Comparison of point defects in crystals that contain gallium by outward shift of the neighbours and maximum shift of a host atom

The table lists the outward shift of the neighbours and maximum shift of a host atom of 8 point defects in crystals that contain gallium, calculated with MACE-MPA-0 in MACE.

```
crystal,crystal structure,defect,mean outward shift of neighbours (Å),max. shift of a host atom (Å)
GaInS3,R3c,"Ga-on-In antisite, cell of 40 atoms",-0.104,0.14
AlGa4InP6,P3m1,"P vacancy (site 1 of 6), cell of 35 atoms",-0.376,0.46
Zn2GaCuSe4,I-42m,"Ga-on-Cu antisite, cell of 32 atoms",0.089,0.11
Ga2CdGeN4,I-4,"Ga-on-Ge antisite, cell of 32 atoms",0.068,0.07
AlGa3O6,Cm,"Al-on-Ga antisite (site 1 of 3), cell of 30 atoms",-0.061,0.08
AlGaPN,R3m,"Al-on-P antisite, cell of 28 atoms",-0.301,0.76
Al3GaO6,Cm,"O vacancy (site 6 of 6), cell of 29 atoms",-0.027,0.28
TbYGa4,P6/mmm,"Y-on-Tb antisite, cell of 24 atoms",0.001,0.01
```

Crystals with a larger maximum shift of a host atom tend to have a smaller outward shift of the neighbours. One departure from this trend concerns the Ga-on-Cu antisite in Zn2GaCuSe4 and the Y-on-Tb antisite in TbYGa4. Although the maximum shift of a host atom of the Ga-on-Cu antisite in Zn2GaCuSe4 is larger (0.11 Å versus 0.01 Å), its outward shift of the neighbours is larger (0.089 Å versus 0.001 Å). Crystals that contain aluminium, 4 in number, average -0.191 Å in outward shift of the neighbours, while the remainder average 0.014 Å. No crystal in the table exceeds the Ga-on-Cu antisite in Zn2GaCuSe4 in outward shift of the neighbours, at 0.089 Å, and none falls below the P vacancy in AlGa4InP6, at -0.376 Å.